### Data for point defects in crystals that contain arsenic: outward shift of the neighbours and defect formation energy

Listed below are the outward shift of the neighbours and defect formation energy of 7 point defects in crystals that contain arsenic. All values were obtained from calculations with PET-OMAD-S in UPET 0.3.1.

```
crystal    crystal structure                                                       defect  mean outward shift of neighbours (Å)  defect formation energy (eV)
B3AsN2                  Imm2             As-on-B antisite (3-fold site), cell of 30 atoms                                  0.41                         5.278
In3Sb2As                P3m1                          Sb-on-As antisite, cell of 24 atoms                                  0.11                         0.145
Ga3SbAsP                P3m1                           As-on-P antisite, cell of 24 atoms                                  0.06                         0.055
AlGa2As3                Imm2  Ga-on-As antisite (next to 1 Al and 3 Ga), cell of 30 atoms                                 -0.01                         2.215
In4As3P                I-42m                   As vacancy (site 2 of 2), cell of 31 atoms                                 -0.09                         2.253
KZn4As3               P4/mmm            Zn-on-As antisite (8-fold site), cell of 32 atoms                                 -0.13                         1.116
Ba7Ga4As9               Pmmn                   As vacancy (site 5 of 5), cell of 39 atoms                                 -0.48                         1.584
```

The outward shift of the neighbours ranges from -0.48 Å for the As vacancy in Ba7Ga4As9 to 0.41 Å for the As-on-B antisite in B3AsN2. No consistent connection is found between the outward shift of the neighbours and the defect formation energy of the crystals listed.